### Calculated band gaps for crystals of three elements

For 10 crystals of three elements, the table gives the band gaps as calculated with PBE0@PBE in GPAW. Structures were not relaxed with the method used here but earlier, with r2SCAN. The mean atomic mass is not a result of the calculations. It follows directly from the formula.

```
crystal   structure  band gap (eV)  mean atomic mass (u)
Li2CN2       I4/mmm            5.6                 10.78
GeSnN2         Ima2            1.9                 54.84
AlPS4           I-4            4.3                 31.03
NaNbO3          R3c            5.5                 32.78
B5Sb3As2       Imm2            1.9                 56.92
HfSiS4     I4_1/amd            3.4                 55.80
Zn3SeS2          Cm            3.6                 56.54
Zn2CdO3          Cm            2.5                 48.53
GaPO4          Pnma            6.5                 27.45
CdPbSe2       P-4m2            2.0                119.39
```

For the 3 crystals that contain oxygen, the band gap averages 4.8 eV. The other crystals average 3.2 eV. On the whole, the band gap is smaller where the mean atomic mass is higher. Zn3SeS2 goes against this tendency. Its mean atomic mass is higher than that of GeSnN2 (56.54 u against 54.84 u), yet its band gap, 3.6 eV, is larger than the 1.9 eV of GeSnN2.